I calculated the Poisson's ratio and transverse speed of sound of 12 crystals of three elements with PET-OMat-S, using UPET, and the values are collected in the table below.

```json
[
  {"crystal": "ZrV3N4", "structure": "Cmmm", "Poisson's ratio": 0.28, "transverse speed of sound (km/s)": 4.6},
  {"crystal": "Li4GaH4", "structure": "I4/m", "Poisson's ratio": 0.12, "transverse speed of sound (km/s)": 4.3},
  {"crystal": "Zr5SiN8", "structure": "R-3m", "Poisson's ratio": 0.33, "transverse speed of sound (km/s)": 3.7},
  {"crystal": "InMoO4", "structure": "Cmmm", "Poisson's ratio": 0.31, "transverse speed of sound (km/s)": 3.5},
  {"crystal": "Nb3V2N5", "structure": "C2/m", "Poisson's ratio": 0.40, "transverse speed of sound (km/s)": 2.7},
  {"crystal": "Sr2MnO3", "structure": "C2/c", "Poisson's ratio": 0.29, "transverse speed of sound (km/s)": 2.6},
  {"crystal": "CoNi3Pt2", "structure": "C2/m", "Poisson's ratio": 0.30, "transverse speed of sound (km/s)": 2.6},
  {"crystal": "GdMgFe4", "structure": "F-43m", "Poisson's ratio": 0.18, "transverse speed of sound (km/s)": 2.5},
  {"crystal": "CaMnPb", "structure": "P4/nmm", "Poisson's ratio": 0.25, "transverse speed of sound (km/s)": 1.9},
  {"crystal": "NaAgSe", "structure": "Pnma", "Poisson's ratio": 0.32, "transverse speed of sound (km/s)": 1.8},
  {"crystal": "BaGa2Te4", "structure": "Cccm", "Poisson's ratio": 0.25, "transverse speed of sound (km/s)": 1.5},
  {"crystal": "Ag12Sn3Sb", "structure": "Pmm2", "Poisson's ratio": 0.40, "transverse speed of sound (km/s)": 1.3}
]
```

ZrV3N4 comes out on top in transverse speed of sound at 4.6 km/s, while Ag12Sn3Sb sits at the bottom with 1.3 km/s. I can't find any clear relation between transverse speed of sound and Poisson's ratio in this table. For the 3 crystals that contain nitrogen I get a mean transverse speed of sound of 3.7 km/s, against 2.4 km/s for all the others.